A table of crystals that contain potassium with formation energy, band gap and volume per atom

We ran SCAN in VASP on 13 crystals that contain potassium. What came out is the formation energy, band gap and volume per atom you see in the table. Don't count the mean atomic mass as a result. It comes from the formula alone.

| crystal | structure | formation energy (eV/atom) | band gap (eV) | volume per atom (Å³) | mean atomic mass (u) |
|---|---|---|---|---|---|
| KAl2Ga | F-43m | 0.304 | 0.00 | 21.79 | 40.70 |
| K3Sr | Cu3Au type | 0.113 | 0.00 | 69.65 | 51.23 |
| KGaHg2 | F-43m | -0.023 | 0.00 | 25.79 | 127.50 |
| KGaIn2 | F-43m | -0.042 | 0.00 | 25.93 | 84.62 |
| K2PtI3Br | Amm2 | -1.220 | 1.48 | 39.41 | 104.84 |
| KCdHCO3 | P-6m2 | -1.353 | 1.89 | 13.24 | 30.36 |
| KLiSe | P4/nmm | -1.400 | 3.21 | 24.23 | 41.67 |
| KYSn2O6 | Fm-3m | -2.201 | 2.42 | 13.00 | 46.14 |
| KNaNb2O6 | Pmm2 | -2.694 | 2.36 | 12.95 | 34.39 |
| KNbO3 | P4mm | -2.727 | 1.91 | 13.19 | 36.00 |
| KNbO3 | Amm2 | -2.729 | 2.27 | 13.20 | 36.00 |
| KAlSiO4 | P6_3 | -3.104 | 5.17 | 14.29 | 22.59 |
| KLaZr2O6 | Pmm2 | -3.582 | 3.78 | 14.16 | 45.64 |

- Average the band gap over the 3 crystals that contain gallium. You get 0.00 eV. Over the rest, 2.45 eV.
- Now compare the formation energy with the band gap. A higher formation energy mostly comes with a smaller band gap.
- But look at KLiSe and KNbO3 (P4mm). KLiSe has the higher formation energy, -1.400 eV/atom against -2.727 eV/atom. Yet its band gap is larger: 3.21 eV against 1.91 eV.
- Here's another one. KYSn2O6 has the higher formation energy, -2.201 eV/atom against -2.729 eV/atom for KNbO3 (Amm2). But its band gap is larger: 2.42 eV against 2.27 eV.